# Computed density and lattice parameter a for crystals with the rock-salt structure

Take 10 crystals with the rock-salt structure. Their density and lattice parameter a, as listed below, were obtained from revPBE+D4 calculations in VASP 6.6.1. The mean atomic mass is given by the composition. The calculations do not produce it.

| crystal | density (g/cm³) | mean atomic mass (u) | a (Å) |
|---|---|---|---|
| NaCl | 2.09 | 29.22 | 5.71 |
| SrO | 4.92 | 51.81 | 5.19 |
| KBr | 2.58 | 59.50 | 6.74 |
| CdO | 7.99 | 64.20 | 4.74 |
| CdS | 6.04 | 72.23 | 5.42 |
| EuS | 6.34 | 92.01 | 5.78 |
| HfC | 12.82 | 95.25 | 4.62 |
| CdSe | 7.04 | 95.69 | 5.65 |
| WC | 15.86 | 97.93 | 4.34 |
| WGe | 12.75 | 128.24 | 5.11 |

KBr has the largest lattice parameter a here, 6.74 Å. WC has the smallest, 4.34 Å. The lattice parameter a and the density tend to go opposite ways. A larger lattice parameter a usually comes with a lower density. There can be exceptions. EuS and SrO break the pattern. The lattice parameter a of EuS is larger: 5.78 Å against 5.19 Å. But its density is higher: 6.34 g/cm³ against 4.92 g/cm³. In the series CdO 4.74 Å, CdS 5.42 Å, CdSe 5.65 Å, one element is swapped for the next one down its group. Each swap raises the lattice parameter a.